Computed mean nearest-neighbour distance and layer spacing of sheets that contain nitrogen

For 9 sheets that contain nitrogen I computed mean nearest-neighbour distance and layer spacing at the PBE+D3(BJ) level in the unnamed plane-wave code. The table gives the values.

```
crystal	form	mean nearest-neighbour distance (Å)	layer spacing (Å)
ZrTiTe2N	3 layers	2.48	9.8349
HfBrN	3 layers	2.33	8.6278
Zr2TiSnN4Cl4	2 layers	2.20	8.0460
Ti2BrN2Cl	3 layers	2.17	8.0097
Ti4BrN4Cl3	2 layers	2.16	7.9289
SiPbN2	2 layers	1.89	7.2340
Zn2NCl	3 layers	2.05	6.4747
CuC2S2N2	2 layers	1.41	5.9574
BiSbN2F2	2 layers	2.10	5.8962
```

As a rule, the mean nearest-neighbour distance is larger where the layer spacing is larger, though not in every case. This does not hold for SiPbN2 and BiSbN2F2. Although SiPbN2 has the larger layer spacing (7.2340 Å against 5.8962 Å), its mean nearest-neighbour distance of 1.89 Å is smaller than that of BiSbN2F2, 2.10 Å. I find the largest layer spacing for ZrTiTe2N (9.8349 Å) and the smallest for BiSbN2F2 (5.8962 Å).